# Computed electron affinity, ionisation energy and band gap of selected films that contain gallium

Calculations with HSE06 in VASP 6.6.1 supplied the electron affinity, ionisation energy and band gap shown below for 8 films that contain gallium. Structural relaxation had been carried out earlier with r2SCAN.

```
crystal,crystal structure,film,electron affinity (eV),ionisation energy (eV),band gap (eV)
Ga2BAs3(11-20),P3m1,3.9 Å,3.49,5.888,2.4
Ga2InSbAs2(100),Imm2,4.2 Å,3.44,5.437,2.0
Al3Ga2Sb5(100),Imm2,4.4 Å,3.56,5.478,1.9
Al4GaSb2As3(11-20),R3m,8.3 Å,3.92,5.460,1.5
Al2Ga3Sb4As(100),Imm2,4.3 Å,3.85,5.379,1.5
GaAlAs2(11-20),R3m,10.0 Å,4.16,5.563,1.4
GaTlSe2(100),I4/mcm,15.9 Å,4.97,6.251,1.3
Al3GaBiAs3(11-20),R3m,6.2 Å,4.68,5.253,0.6
```

Of the crystals listed, GaTlSe2(100) has the largest electron affinity, at 4.97 eV, and Ga2InSbAs2(100) the smallest, at 3.44 eV. As a rule, though not without exceptions, the crystals whose electron affinity is larger have the smaller band gap. Compared with Ga2InSbAs2(100), Ga2BAs3(11-20) has the larger electron affinity (3.49 eV against 3.44 eV) and yet the larger band gap (2.4 eV against 2.0 eV).